Table of formation energy and density of states near the Fermi level for crystals that contain tin

For 11 crystals that contain tin, the table gives formation energy and density of states near the Fermi level as calculated with PBEsol in SIESTA.

| crystal | structure | formation energy (eV/atom) | DOS within 0.2 eV of the Fermi level (states/eV per atom) |
|---|---|---|---|
| TiNi2Sn | Heusler | −0.445 | 0.65 |
| Hf4Sn3 | P6/mmm | −0.098 | 0.56 |
| AuSn4 | I4_1/a | −0.052 | 0.48 |
| CuAuSn8 | C222 | −0.038 | 0.42 |
| Cu4AuSn | F-43m | −0.025 | 0.35 |
| AgSn | WC type | 0.088 | 0.35 |
| Li2Ga2SnAs | P3m1 | −0.285 | 0.29 |
| SnPb4Se5 | I-4m2 | −0.328 | 0.24 |
| Ge2SnPb | Pmm2 | 0.224 | 0.18 |
| Ge5SnPb4 | I-4m2 | 0.226 | 0.17 |
| YAuSn | P6_3mc | −0.880 | 0.14 |

No clear link between formation energy and density of states near the Fermi level appears in these data. The density of states near the Fermi level ranges from 0.14 states/eV per atom for YAuSn to 0.65 states/eV per atom for TiNi2Sn.